**Calculated mean nearest-neighbour distance, band gap and density for crystals that contain oxygen**

For 8 crystals that contain oxygen, the mean nearest-neighbour distance, band gap and density given here come from PBE calculations run in Quantum ESPRESSO. The mean atomic mass needs no calculation of the crystal and is derived from the formula alone.

| crystal | mean nearest-neighbour distance (Å) | band gap (eV) | density (g/cm³) | mean atomic mass (u) |
|---|---|---|---|---|
| CaMgSi2O6 (C2/c) | 1.75 | 5.00 | 3.150 | 21.7 |
| KAs4IO6 (P6/mmm) | 2.12 | 2.34 | 3.888 | 46.8 |
| VGaO4 (Cmmm) | 1.89 | 0.45 | 5.006 | 30.8 |
| Lu4Sb2O (I4/mmm) | 2.67 | 0.00 | 10.043 | 137.1 |
| CaTaO3 (cubic perovskite) | 2.18 | 0.00 | 6.860 | 53.8 |
| Cu2SO5 (C2/m) | 1.65 | 0.00 | 3.905 | 29.9 |
| LiPbIO (C2/m) | 2.18 | 2.42 | 5.639 | 89.3 |
| Li2TaSbO6 (P4/m) | 2.06 | 1.67 | 5.927 | 41.3 |

Among these crystals, the highest density belongs to Lu4Sb2O and the lowest density to CaMgSi2O6. As a rule, though not strictly, densities and mean atomic masses rise together in this table. Compare VGaO4 with KAs4IO6: the density is 5.006 g/cm³ against 3.888 g/cm³, while the mean atomic mass is 30.8 u against 46.8 u, so the mean atomic mass of VGaO4 is lower despite its higher density. Density equals mean atomic mass over volume per atom. The atoms of KAs4IO6 are heavier than those of VGaO4, but they occupy more room (20.0 Å³ against 10.2 Å³), so KAs4IO6 is the less dense crystal.